# Films that contain arsenic: electron affinity and ionisation energy

So what's in the table: 11 films that contain arsenic, with electron affinity and ionisation energy for each, worked out using LDA in GPAW 26.7.0. The geometries come from an earlier relaxation with r2SCAN.

| crystal | crystal structure | film | electron affinity (eV) | ionisation energy (eV) |
|---|---|---|---|---|
| Al2AsP(11-20) | R3m | 7.9 Å | 4.480 | 5.722 |
| AlGa2SbAs2(11-20) | P3m1 | 8.2 Å | 4.256 | 5.122 |
| RbAsF6(11-20) | R-3 | 11.4 Å | 4.151 | 9.408 |
| AlGa2As3(100) | Imm2 | 10.0 Å | 4.507 | 5.269 |
| Ga3In3Sb2As4(010) | Cm | 6.4 Å | 4.636 | 4.748 |
| Ga5As4P(100) | Imm2 | 7.9 Å | 4.223 | 5.241 |
| AlIn2As3(010) | Imm2 | 6.3 Å | 4.746 | 5.214 |
| AlGa2Sb2As(11-20) | P3m1 | 6.4 Å | 4.915 | 5.099 |
| GaAlAs2(11-20) | P3m1 | 16.0 Å | 4.083 | 5.194 |
| AlGa4As5(11-20) | R3m | 4.0 Å | 3.728 | 5.413 |
| SrAl2GaAs(11-20) | P3m1 | 8.5 Å | 3.477 | 3.608 |

Of all the crystals listed, RbAsF6(11-20) comes out with the highest ionisation energy, 9.408 eV, while SrAl2GaAs(11-20) has the lowest, 3.608 eV. If you try to line up ionisation energy against electron affinity here, no pattern really shows up. Of the crystals listed, 8 contain gallium. Their ionisation energy averages 4.962 eV, against 6.781 eV for the remaining ones.